I ran BLYP calculations in SIESTA for 13 crystals that contain lead. The table gives their minimum direct gaps. The crystal structures had been relaxed beforehand with r2SCAN, a different method from the one used here. Mean atomic mass needs no calculation here. The formula alone gives it.

| crystal | minimum direct gap (eV) | mean atomic mass (u) |
|---|---|---|
| Ge3PbO8 (C2/m) | 0.17 | 46.1 |
| SnPb4Te3S2 (R-3m) | 0.51 | 139.4 |
| Pb5Te2SeS2 (I4mm) | 0.71 | 143.4 |
| HfSi2PbO8 (Imm2) | 1.31 | 47.5 |
| SrPt2PbO6 (P-6m2) | 1.53 | 78.1 |
| PbTiO3 (cubic perovskite) | 1.73 | 60.6 |
| SrTi2PbO6 (P-6m2) | 1.73 | 48.7 |
| Ca2PbO4 (Pbam) | 1.80 | 50.2 |
| SnPbO3 (cubic perovskite) | 2.11 | 74.8 |
| PbZrO3 (cubic perovskite) | 2.54 | 69.3 |
| HfPbO3 (cubic perovskite) | 2.58 | 86.7 |
| SrSn2PbO6 (P-6m2) | 2.59 | 62.8 |
| SrHf2PbO6 (P-6m2) | 2.66 | 74.8 |

For minimum direct gap, SrHf2PbO6 is at the top with 2.66 eV. Ge3PbO8 is at the bottom with 0.17 eV. Knowing the mean atomic mass of a crystal here tells you little about its minimum direct gap.